### Calculated distance to the site's neighbours, maximum gap near the Fermi level and change in volume per atom for hydrogen-doped crystals that contain oxygen

Here are 9 hydrogen-doped crystals that contain oxygen with their distance to the site's neighbours, maximum gap near the Fermi level and change in volume per atom. Every value comes from a PBEsol calculation in the unnamed code.

| crystal | crystal structure | defect | mean distance to neighbours (Å) | max. gap near the Fermi level (eV) | change in volume (%) |
|---|---|---|---|---|---|
| CaO | rock salt | H-doped, cell of 54 atoms | 2.4815 | 3.60 | 0.205 |
| Si2N2O | Cmc2_1 | H-doped, cell of 60 atoms | 1.7199 | 2.93 | 0.789 |
| SnO2 | Pbcn | H-doped, cell of 24 atoms | 2.1721 | 1.80 | 2.168 |
| TiO2 | I4_1/amd | H-doped, cell of 30 atoms | 2.0393 | 2.26 | -0.072 |
| SrSiO3 | C2/c | H-doped, cell of 30 atoms | 1.5189 | 4.68 | 1.849 |
| GeO2 | P3_121 | H-doped, cell of 27 atoms | 1.7774 | 2.12 | 1.669 |
| BaZrO3 | cubic perovskite | H-doped, cell of 40 atoms | 2.1662 | 3.24 | 0.049 |
| Al3GaO6 | Cm | H-doped, cell of 40 atoms | 2.1367 | 3.90 | 1.887 |
| Ta3NbO10 | Amm2 | H-doped, cell of 28 atoms | 1.9404 | 2.85 | 0.245 |

Looking at maximum gap near the Fermi level, the range runs from 1.80 eV for H-doped SnO2 up to 4.68 eV for H-doped SrSiO3. Plot distance to the site's neighbours against maximum gap near the Fermi level for this set and you get a scatter without an obvious trend.